We calculate the maximum atomic spin moment and volume per atom of 14 crystals that contain manganese. We use PBE and run the calculations in VASP. The table below shows the results. Mean atomic mass is a property of the formula. It is not an output of the calculations.

| crystal | structure | max. spin moment of an atom (μB) | volume per atom (Å³) | mean atomic mass (u) |
|---|---|---|---|---|
| MnNiBi2 | P-3m1 | 3.67 | 21.72 | 132.9 |
| Nb2MnSi6 | C222 | 0.98 | 13.79 | 45.5 |
| MnCdO2 | Pmmm | 4.42 | 12.48 | 49.8 |
| Sr2Mn6Si5 | I4/mmm | 2.32 | 16.89 | 49.6 |
| MnCu7Bi4 | Amm2 | 3.40 | 18.37 | 111.3 |
| ZrMnOsMo | I-4m2 | 1.54 | 15.71 | 108.1 |
| LaMn12Be | Fm-3c | 0.00 | 12.33 | 57.7 |
| Sc4TiMn24 | I-43m | 0.88 | 12.21 | 53.3 |
| VMnCrAlO6 | R3 | 4.08 | 9.88 | 28.1 |
| Mg3Mn18Sn7 | R3 | 3.02 | 15.67 | 67.6 |
| YMn8Ni4 | I4/mmm | 2.99 | 13.34 | 58.7 |
| MnCoGe | P6_3/mmc | 2.72 | 12.31 | 62.2 |
| MnFeSb | P4/nmm | 3.31 | 16.17 | 77.5 |
| MnCuO2 | P4/mmm | 4.11 | 10.53 | 37.6 |

MnCdO2 has the largest maximum atomic spin moment in the table, at 4.42 μB. LaMn12Be has the smallest, at 0.00 μB. The mean atomic mass neither rises nor falls in any clear way with the maximum atomic spin moment here.